**Results for point defects in crystals that contain calcium: maximum atomic spin moment and change in volume per atom**

The 8 point defects in crystals that contain calcium in the following table were each treated with r2SCAN+rVV10 in the unnamed plane-wave code, and the table shows the calculated maximum atomic spin moment and change in volume per atom.

```json
[
  {"crystal": "SrCaSb", "crystal structure": "I4/mmm", "defect": "Si-doped, cell of 30 atoms", "max. spin moment of an atom (μB)": 0.027, "change in volume (%)": -1.38},
  {"crystal": "CaCO3", "crystal structure": "R-3c", "defect": "F-doped, cell of 40 atoms", "max. spin moment of an atom (μB)": 0.272, "change in volume (%)": 0.34},
  {"crystal": "CaTiGeO5", "crystal structure": "C2/c", "defect": "Ga-doped, cell of 32 atoms", "max. spin moment of an atom (μB)": 0.281, "change in volume (%)": 1.16},
  {"crystal": "CaTiO3", "crystal structure": "Pnma", "defect": "P-doped, cell of 40 atoms", "max. spin moment of an atom (μB)": 0.425, "change in volume (%)": 4.73},
  {"crystal": "CaV2O5", "crystal structure": "Pmmn", "defect": "N-doped, cell of 32 atoms", "max. spin moment of an atom (μB)": 0.777, "change in volume (%)": -0.12},
  {"crystal": "Ca2NiN2", "crystal structure": "I4/mmm", "defect": "O-doped, cell of 30 atoms", "max. spin moment of an atom (μB)": 1.120, "change in volume (%)": -0.71},
  {"crystal": "CaF2", "crystal structure": "fluorite", "defect": "Ni-doped, cell of 24 atoms", "max. spin moment of an atom (μB)": 1.789, "change in volume (%)": -3.16},
  {"crystal": "Ca2VO3", "crystal structure": "C2/m", "defect": "Zr-doped, cell of 48 atoms", "max. spin moment of an atom (μB)": 2.307, "change in volume (%)": 1.05}
]
```

No clear trend links the change in volume per atom to the maximum atomic spin moment in these results.